The surface energy and mean nearest-neighbour distance of films that contain platinum

Below you will find 7 films that contain platinum, each with its surface energy and mean nearest-neighbour distance. These numbers were calculated, not measured: the method is MEAM, and the program is LAMMPS.

```
crystal      crystal structure    film  surface energy (J/m²)  mean nearest-neighbour distance (Å)
VPt2(001)                 Immm   8.4 Å                   2.90                               2.6817
VPt3(100)               I4/mmm   7.7 Å                   2.59                               2.6719
CoPt(110)               P4/mmm  11.4 Å                   2.38                               2.6160
Al2Pt(110)        antifluorite  16.8 Å                   0.84                               2.5666
Cu3Pt(311)          Cu3Au type   6.6 Å                   1.67                               2.5126
NiPt(11-20)            WC type   6.7 Å                   2.01                               2.4930
Cu6Pt(100)                C2/m   4.3 Å                   1.19                               2.4318
```

Crystals with a higher surface energy mostly have a larger mean nearest-neighbour distance as well. NiPt(11-20) and Al2Pt(110) go against this. With 2.01 J/m², NiPt(11-20) has the higher surface energy (for Al2Pt(110) it is 0.84 J/m²), but the mean nearest-neighbour distance of NiPt(11-20), 2.4930 Å, is smaller than that of Al2Pt(110), 2.5666 Å. Of all the crystals in the table, VPt2(001) has the largest mean nearest-neighbour distance, 2.6817 Å, and Cu6Pt(100) has the smallest, 2.4318 Å.